Formation energy, mean nearest-neighbour distance and band gap calculated for crystals of space group P2 that contain tin

Using the unnamed code, the formation energy, mean nearest-neighbour distance and band gap of the 10 crystals of space group P2 that contain tin collected in this table were computed with PBEsol.

| crystal | formation energy (eV/atom) | mean nearest-neighbour distance (Å) | band gap (eV) |
|---|---|---|---|
| TiSi3Sn2O12 | -2.3669 | 1.6912 | 3.4 |
| HfSiSnO6 | -2.4396 | 1.7604 | 3.5 |
| Hf3SnO8 | -3.0657 | 2.0330 | 3.7 |
| Cu5Au5Sn2 | -0.0448 | 2.6947 | 0.0 |
| Ge5Sn3Sb4 | 0.1270 | 2.8594 | 0.0 |
| GaSn2 | 0.0121 | 2.8751 | 0.0 |
| GeSn7Sb4 | 0.0281 | 2.9943 | 0.0 |
| InSn2 | 0.0010 | 3.0201 | 0.0 |
| Sn2Sb | 0.0061 | 3.0438 | 0.0 |
| Sn2Pb | 0.0239 | 3.0632 | 0.0 |

Moving to entries with a larger mean nearest-neighbour distance, one usually finds that the band gap is smaller. One deviation concerns Hf3SnO8 and TiSi3Sn2O12, where the mean nearest-neighbour distance is larger for Hf3SnO8 (2.0330 Å, compared with 1.6912 Å for TiSi3Sn2O12) but the band gap of Hf3SnO8 (3.7 eV) is larger than that of TiSi3Sn2O12 (3.4 eV). Of all entries, TiSi3Sn2O12 has the smallest mean nearest-neighbour distance at 1.6912 Å, whereas Sn2Pb reaches 3.0632 Å, the largest mean nearest-neighbour distance listed.